Table of band gaps, calculated with HSEsol in VASP, covering 9 crystals that contain oxygen. Structures were relaxed beforehand with PBEsol. The mean atomic mass needs no calculation beyond the formula. Calculations of this kind say nothing about whether each crystal can actually be made, and some of them are known only on paper.

| crystal | mean atomic mass (u) | band gap (eV) |
|---|---|---|
| Ba2CuClO2 (R-3m) | 67.61 | 3.866 |
| SrCe2PbO6 (R3) | 67.11 | 3.552 |
| NaLaTa2O6 (Fm-3m) | 61.98 | 0.000 |
| BaSr3Sn4O12 (Pmm2) | 53.35 | 3.073 |
| LaNbO4 (P2/c) | 49.30 | 4.871 |
| Y2O3 (P-3m1) | 45.16 | 5.721 |
| LaAlO3 (cubic perovskite) | 42.78 | 4.815 |
| NiO (zinc blende) | 37.35 | 0.000 |
| Sr2H3NO6 (P-62m) | 24.02 | 4.488 |

No clear trend links the band gap to the mean atomic mass here.